### Computed electron affinity, surface energy and ionisation energy of films with (100) faces

The table lists electron affinity, surface energy and ionisation energy for 11 films with (100) faces. All values were calculated with PBEsol in GPAW.

```
crystal           crystal structure    film  electron affinity (eV)  surface energy (J/m²)  ionisation energy (eV)
Sc3InN4(100)                 I4/mmm   4.5 Å                   2.602                   1.14                     4.0
OsSnS(100)                   Pmn2_1   6.1 Å                   4.311                   1.53                     4.4
Cu2GeSe2S(100)               Cmc2_1  17.3 Å                   4.453                   0.23                     4.8
NbBiTe4(100)                 Pmn2_1   7.6 Å                   4.529                   0.31                     4.8
Ga5SbAs4(100)                  Imm2   8.2 Å                   4.004                   0.64                     4.9
AlGaInBiSb4(100)                I-4  12.8 Å                   4.313                   0.27                     4.9
In3As2N(100)                   Imm2   8.1 Å                   4.331                   0.56                     5.1
Bi2Se2O(100)                 P4/nmm   4.0 Å                   4.476                   0.31                     5.5
NaGeNO(100)                  Pca2_1   8.4 Å                   3.277                   1.08                     5.5
Cd2SeS(100)                  Pmn2_1   6.3 Å                   4.136                   0.41                     5.7
ZrO2(100)                    Pca2_1   5.3 Å                   3.647                   1.29                     7.4
```

Crystals with a higher surface energy mostly have a smaller electron affinity. The trend does not hold for OsSnS(100) and NaGeNO(100). Although the surface energy of OsSnS(100) is higher (1.53 J/m² versus 1.08 J/m²), its electron affinity is larger (4.311 eV versus 3.277 eV).